# Mean nearest-neighbour distance and band gap in crystals of space group Cm, calculated values

We tabulate the mean nearest-neighbour distance and band gap for 12 crystals of space group Cm. Every entry was calculated. The method is PBE, and the program is Quantum ESPRESSO 7.5.

```
crystal,mean nearest-neighbour distance (Å),band gap (eV)
Hf3W4Si5,2.540,0.0
Cu4SeSO10,1.712,0.0
GaInSbN,2.054,0.0
Nb5VN3,2.105,0.0
TaNb2N3,2.228,0.0
In3PN2,2.255,0.0
Ti7NiSi8,2.465,0.0
TaNb5N6,2.206,0.0
GaIn5Sb5P,2.716,0.0
ZnCdHgTe3,2.745,0.2
Cd4Te3Se,2.783,0.4
MgCd7Te5Se3,2.746,0.6
```

- The mean nearest-neighbour distance ranges from 1.712 Å to 2.783 Å. The low end is Cu4SeSO10. The high end is Cd4Te3Se.
- Crystals with a larger band gap mostly have a larger mean nearest-neighbour distance as well. This is a tendency, not a strict rule.
- Compare MgCd7Te5Se3 with Cd4Te3Se. The band gap is larger for MgCd7Te5Se3, at 0.6 eV against 0.4 eV. The mean nearest-neighbour distance of MgCd7Te5Se3, 2.746 Å, is nevertheless smaller than that of Cd4Te3Se, 2.783 Å.